I calculated substitution energy, change in volume per atom, density of states near the Fermi level and distance to the site's neighbours for 8 point defects in crystals that contain niobium with BEEF-vdW, using VASP 6.6.1. The results are collected in the table below.

| crystal | crystal structure | defect | substitution energy (eV) | change in volume (%) | DOS within 0.4 eV of the Fermi level (states/eV per atom) | mean distance to neighbours (Å) |
|---|---|---|---|---|---|---|
| TiNb2Mo3 | P4/mmm | Cr-doped, cell of 24 atoms | 0.57 | -1.528 | 1.0 | 2.72 |
| CaNbPd6 | P4/mmm | Mg-doped, cell of 32 atoms | 0.17 | -1.387 | 0.4 | 2.89 |
| Nb | bcc | Cr-doped, cell of 32 atoms | 0.40 | -1.159 | 1.4 | 2.78 |
| NbAl5Ni2 | I4/mmm | Co-doped, cell of 32 atoms | 0.07 | -0.256 | 0.3 | 2.58 |
| NbN | WC type | Ge-doped, cell of 36 atoms | 4.51 | 0.337 | 0.3 | 2.37 |
| NbAlCo2 | Heusler | Ir-doped, cell of 32 atoms | -0.39 | 1.299 | 0.4 | 2.65 |
| Nb2Si3C5 | P3m1 | Ge-doped, cell of 40 atoms | 2.78 | 2.696 | 0.3 | 2.43 |
| Nb2C | CdI2 type | Ge-doped, cell of 27 atoms | 3.98 | 3.795 | 0.6 | 2.41 |

I find the largest distance to the site's neighbours for Mg-doped CaNbPd6 (2.89 Å) and the smallest for Ge-doped NbN (2.37 Å). Sorting by distance to the site's neighbours shows a tendency: the crystals with a larger distance to the site's neighbours mostly have a smaller change in volume per atom. Ge-doped Nb2Si3C5 and Ge-doped NbN are an exception. Ge-doped Nb2Si3C5 has the larger distance to the site's neighbours (2.43 Å against 2.37 Å). Yet its change in volume per atom is larger, at 2.696 % against 0.337 %. I treat the defects as neutral and give their energies for exchange of atoms with the pure elements.